Calculated maximum gap near the Fermi level and maximum shift of a host atom of lithium interstitials in crystals that contain nitrogen

For 9 lithium interstitials in crystals that contain nitrogen we compute the maximum gap near the Fermi level and maximum shift of a host atom with PBEsol in VASP. The table gives the values.

| crystal | crystal structure | defect | max. gap near the Fermi level (eV) | max. shift of a host atom (Å) |
|---|---|---|---|---|
| Si3N4 | P6_3/m | Li interstitial, cell of 43 atoms | 4.12 | 0.07 |
| InAlN2 | P3m1 | Li interstitial, cell of 37 atoms | 0.93 | 0.10 |
| BN | wurtzite | Li interstitial, +1.5% biaxial strain in the (0001) plane, cell of 37 atoms | 4.72 | 0.11 |
| Al2Ga5InN8 | I-4m2 | Li interstitial, cell of 33 atoms | 1.69 | 0.13 |
| TiPN3 | Amm2 | Li interstitial, cell of 31 atoms | 0.66 | 0.18 |
| Si3Ge3N8 | P3 | Li interstitial, cell of 29 atoms | 3.02 | 0.19 |
| GaN | R-3m | Li interstitial, cell of 29 atoms | 0.63 | 0.25 |
| Sc5InN6 | P-3m1 | Li interstitial, cell of 37 atoms | 0.29 | 0.26 |
| SiGe3Sn2N8 | C2/m | Li interstitial, cell of 29 atoms | 0.80 | 0.31 |

The Li interstitial in SiGe3Sn2N8 gives the largest maximum shift of a host atom, 0.31 Å. At the other end, the Li interstitial in Si3N4 gives 0.07 Å. The table shows a tendency for the maximum shift of a host atom to decrease as the maximum gap near the Fermi level increases. A comparison of the Li interstitial in Si3Ge3N8 and the Li interstitial in InAlN2 runs against this tendency. The Li interstitial in Si3Ge3N8 has the larger maximum gap near the Fermi level of the two (3.02 eV against 0.93 eV), while its maximum shift of a host atom (0.19 Å) is larger than that of the Li interstitial in InAlN2 (0.10 Å).